**Crystals of space group P-43m, mean nearest-neighbour distance and Poisson's ratio**

This entry lists 13 crystals of space group P-43m together with their mean nearest-neighbour distance and Poisson's ratio, which I obtained from PBE+D3(BJ) calculations in CP2K.

```
crystal,mean nearest-neighbour distance (Å),Poisson's ratio
Cd4TeSe3,2.69,0.37
Cd4Te3Se,2.74,0.37
Zn4Te3Se,2.56,0.30
In4SbP3,2.61,0.30
In4AsP3,2.58,0.30
Al4SbP3,2.41,0.27
Al4Sb3As,2.56,0.26
Al4AsP3,2.38,0.26
Al4As3P,2.41,0.26
GePb4C3,2.42,0.26
Ga4As3P,2.42,0.23
GeSn4C3,2.30,0.23
B4PN3,1.66,0.13
```

On the whole, the Poisson's ratio is higher where the mean nearest-neighbour distance is larger. Ga4As3P does not fit this: its mean nearest-neighbour distance is larger than that of Al4AsP3 (2.42 Å against 2.38 Å), yet its Poisson's ratio is lower (0.23 against 0.26). Of all entries, Cd4Te3Se comes out with the largest mean nearest-neighbour distance (2.74 Å), while B4PN3 has the smallest (1.66 Å).